Minimum direct gaps of crystals of space group C2/m: calculated values

The following table covers 7 crystals of space group C2/m. The minimum direct gaps given there were calculated in SIESTA 5.4.2 with PBEsol. Unlike the other columns, the mean atomic mass is taken from the formula rather than from the calculations.

```
crystal    minimum direct gap (eV)  mean atomic mass (u)
Mg4ZnS5                        2.1                  32.3
ZrPt2SnS8                      0.6                  71.4
Pb4TeSeS2                      0.4                 137.4
Ca2As2O7                       3.5                  31.1
Mg4ZnO5                        3.8                  24.3
AlInO3                         2.5                  38.0
Mg4ZnSe5                       1.4                  55.7
```

The minimum direct gap ranges from 0.4 eV for Pb4TeSeS2 to 3.8 eV for Mg4ZnO5. There is a general tendency for the minimum direct gap to be smaller where the mean atomic mass is higher. This does not hold for AlInO3 and Mg4ZnS5. The mean atomic mass of AlInO3 is higher, at 38.0 u against 32.3 u, but its minimum direct gap is larger, at 2.5 eV against 2.1 eV.